In the table that follows, 9 lanthanum vacancies are listed together with their defect formation energy and density of states near the Fermi level, as calculated with PBE in VASP 6.6.1.

| crystal | crystal structure | defect | defect formation energy (eV) | DOS within 0.4 eV of the Fermi level (states/eV per atom) |
|---|---|---|---|---|
| CaLaSn | P6_3/mmc | La vacancy, cell of 35 atoms | 0.46 | 0.69 |
| LaRuSi | P4/nmm | La vacancy, cell of 23 atoms | 2.88 | 0.67 |
| Li2LaAl | Heusler | La vacancy, cell of 31 atoms | 1.08 | 0.56 |
| La2Mg17 | P6_3/mmc | La vacancy (18-fold site), cell of 37 atoms | 2.45 | 0.47 |
| La2Au5Pd5 | P-3m1 | La vacancy, cell of 35 atoms | 4.29 | 0.44 |
| LaNiBN | P4/nmm | La vacancy, cell of 31 atoms | 3.69 | 0.37 |
| LaGa6Pd | P4/mmm | La vacancy, cell of 31 atoms | 3.36 | 0.34 |
| La2CuO4 | Cmce | La vacancy, cell of 27 atoms | 8.58 | 0.32 |
| LaScH4 | R-3m | La vacancy, cell of 23 atoms | 2.88 | 0.31 |

The highest density of states near the Fermi level in the table is found for the La vacancy in CaLaSn (0.69 states/eV per atom), and the lowest density of states near the Fermi level for the La vacancy in LaScH4 (0.31 states/eV per atom). In general, a higher density of states near the Fermi level is accompanied by a lower defect formation energy, although the relation is not strict. An exception is provided by the La vacancy in La2Au5Pd5 and the La vacancy in LaScH4. The density of states near the Fermi level is higher for the La vacancy in La2Au5Pd5, at 0.44 states/eV per atom compared with 0.31 states/eV per atom, yet the defect formation energy of the La vacancy in La2Au5Pd5 is higher, at 4.29 eV compared with 2.88 eV.

In each case the defect is neutral, and the energy is calculated for atoms exchanged with the pure elements.